## Density of states near the Fermi level and work function computed for a set of films with (11-20) faces

Below are calculated density of states near the Fermi level and work function for 9 films with (11-20) faces. The method throughout is r2SCAN, and the code is VASP. We did not relax the structures again here. They come from an earlier relaxation with PBE.

```
crystal,crystal structure,film,DOS within 0.2 eV of the Fermi level (states/eV per atom),work function (eV)
PdPt(11-20),R-3m,8.4 Å,1.891,5.1
RhRu(11-20),R-3m,5.4 Å,1.515,4.7
CuAuSnBi(11-20),P3m1,6.7 Å,0.518,4.5
TaNbN2(11-20),P-6m2,5.9 Å,0.585,4.3
MoN(11-20),WC type,4.3 Å,0.720,4.1
TaSiC2(11-20),R3m,9.6 Å,0.209,4.0
Hf4N3(11-20),R3m,8.0 Å,0.445,3.6
HfMoN2(11-20),P-6m2,3.6 Å,0.567,3.1
ZrTi3N4(11-20),R-3m,7.7 Å,0.467,2.7
```

Where the density of states near the Fermi level is higher, the work function is usually larger too. An exception to watch for is MoN(11-20). Its density of states near the Fermi level of 0.720 states/eV per atom is above the 0.518 states/eV per atom of CuAuSnBi(11-20), and still its work function (4.1 eV) is smaller than that of CuAuSnBi(11-20) (4.5 eV). The highest density of states near the Fermi level belongs to PdPt(11-20), with 1.891 states/eV per atom, and the lowest density of states near the Fermi level to TaSiC2(11-20), with 0.209 states/eV per atom. The 5 crystals that contain nitrogen have a mean density of states near the Fermi level of 0.557 states/eV per atom. The others average 1.033 states/eV per atom.